Here are 10 crystals that contain oxygen. For each one the table gives the band gap and mean nearest-neighbour distance. These are calculated values, from r2SCAN+SOC runs in the unnamed code.

| crystal | band gap (eV) | mean nearest-neighbour distance (Å) |
|---|---|---|
| CdO (wurtzite) | 0.15 | 2.19 |
| ZnCd5O6 (P31m) | 0.21 | 2.10 |
| ZnCdO2 (Cm) | 0.46 | 2.02 |
| Zn2CdO3 (Cmc2_1) | 0.66 | 2.01 |
| ZnO (wurtzite) | 1.22 | 1.97 |
| BaSnO3 (cubic perovskite) | 1.57 | 2.24 |
| BaTiO3 (P4mm) | 2.23 | 2.08 |
| Ba2TiSnO6 (Fm-3m) | 3.41 | 2.17 |
| La2O3 (P-3m1) | 4.21 | 2.44 |
| LaAlO3 (R-3c) | 4.39 | 2.03 |

These crystals show no clear relation between band gap and mean nearest-neighbour distance. La2O3 has the largest mean nearest-neighbour distance in the table, at 2.44 Å. ZnO has the smallest mean nearest-neighbour distance, at 1.97 Å.